Point defects in crystals that contain silicon: outward shift of the neighbours and defect formation energy

For 9 point defects in crystals that contain silicon, the outward shift of the neighbours and defect formation energy were computed with r2SCAN, using VASP. The results are given in the table.

| crystal | crystal structure | defect | mean outward shift of neighbours (Å) | defect formation energy (eV) |
|---|---|---|---|---|
| CoNi3Si8 | Pmmm | Co-on-Ni antisite (site 2 of 2), cell of 24 atoms | -0.021 | -0.443 |
| Si4Ge5Sn | Imm2 | Sn-on-Ge antisite (site 2 of 5), cell of 30 atoms | 0.128 | 0.365 |
| Si4Ge5Sn3 | P3m1 | Sn vacancy (next to 3 Ge and 1 Si), cell of 35 atoms | -0.736 | 0.853 |
| NbSi3C4 | R3m | Nb-on-Si antisite (site 1 of 3), cell of 32 atoms | 0.130 | 1.603 |
| WMoSiC | P3m1 | C vacancy, cell of 35 atoms | 0.059 | 1.806 |
| Ta5Si3 | P6_3/mcm | Ta vacancy (8-fold site), cell of 31 atoms | -0.093 | 1.864 |
| PdSi | Pnma | Si-on-Pd antisite, cell of 32 atoms | 0.029 | 2.015 |
| TiPtSi | Pnma | Ti vacancy, cell of 23 atoms | -0.017 | 3.101 |
| ZrSi4GeN8 | I-4 | N vacancy (next to 2 Si), cell of 27 atoms | -0.031 | 3.407 |

Sorting the table by outward shift of the neighbours does not bring the defect formation energy into any recognizable order.